Table of band gap and mean nearest-neighbour distance for sheets that contain sulfur

Here are 10 sheets that contain sulfur with their band gap and mean nearest-neighbour distance. The values come from PBE+D3(BJ) calculations run in the unnamed plane-wave code.

```
crystal             form  band gap (eV)  mean nearest-neighbour distance (Å)
Sb4Te4SeS   single layer            0.8                                2.831
SnSeS           4 layers            0.4                                2.642
Hf3Se2S4    single layer            0.8                                2.566
HfTaSe3S        2 layers            0.0                                2.549
Hf4PtSe2S8      2 layers            0.7                                2.513
NbSeS       single layer            0.0                                2.513
TiSnSe2S2       4 layers            0.0                                2.505
NbS2            3 layers            0.0                                2.468
VWS4            3 layers            0.0                                2.357
VS2             4 layers            0.0                                2.332
```

The largest mean nearest-neighbour distance belongs to Sb4Te4SeS (2.831 Å), the smallest to VS2 (2.332 Å). On the whole, band gap goes up with mean nearest-neighbour distance: where the mean nearest-neighbour distance is larger, the band gap tends to be larger too. This does not hold for HfTaSe3S and Hf4PtSe2S8, though: the mean nearest-neighbour distance of HfTaSe3S is larger (2.549 Å compared with 2.513 Å), yet its band gap is smaller than that of Hf4PtSe2S8 (0.0 eV compared with 0.7 eV).